Below you will find 7 single layers with their electron affinity and band gap, all of them computed with r2SCAN in VASP. I should mention that the geometries were relaxed with r2SCAN+D3(BJ) before these calculations were done.

| crystal | electron affinity (eV) | band gap (eV) |
|---|---|---|
| TiCl3 | 5.1 | 0.6 |
| Ga2NiS4 | 3.7 | 1.2 |
| GeP | 3.9 | 2.0 |
| ZnCdH4O4 | 1.5 | 2.8 |
| BiBrO | 4.7 | 2.9 |
| MgI2 | 2.5 | 4.3 |
| AlClO | 1.3 | 7.0 |

- Of all the crystals here, TiCl3 has the largest electron affinity (5.1 eV), while AlClO has the smallest (1.3 eV).
- There is a general tendency for the band gap to fall as the electron affinity rises, though not in every case.
- Compare BiBrO and Ga2NiS4: the electron affinity is larger for BiBrO (4.7 eV, against 3.7 eV), but the band gap is larger (2.9 eV, against 1.2 eV).
- If you separate the 3 crystals that contain oxygen from the others, the mean electron affinity comes to 2.5 eV for them and 3.8 eV for the rest.